### Germanium-doped crystals: density of states near the Fermi level and substitution energy

For 7 germanium-doped crystals, the density of states near the Fermi level and substitution energy were calculated with LDA. The calculations were done in GPAW 26.7.0. The table shows the results.

```
crystal	crystal structure	defect	DOS within 0.4 eV of the Fermi level (states/eV per atom)	substitution energy (eV)
Al3Rh2Ir	Cmmm	Ge-doped, cell of 24 atoms	0.4	1.815
Ga3Sb2As	P3m1	Ge-doped, +3% biaxial strain in the (0001) plane, cell of 24 atoms	0.2	0.659
In2SbP	P3m1	Ge-doped, +0.5% biaxial strain in the (0001) plane, cell of 36 atoms	0.1	0.500
In	I4/mmm	Ge-doped, cell of 27 atoms	0.4	0.400
AlInSbAs	P3m1	Ge-doped, cell of 36 atoms	0.1	0.235
Li4HgRh2Si	R3m	Ge-doped, cell of 32 atoms	0.4	0.203
BaAl4	I4/mmm	Ge-doped, +1.5% biaxial strain in the (001) plane, cell of 25 atoms	0.3	-0.339
```

The density of states near the Fermi level does not show a clear connection to the substitution energy here.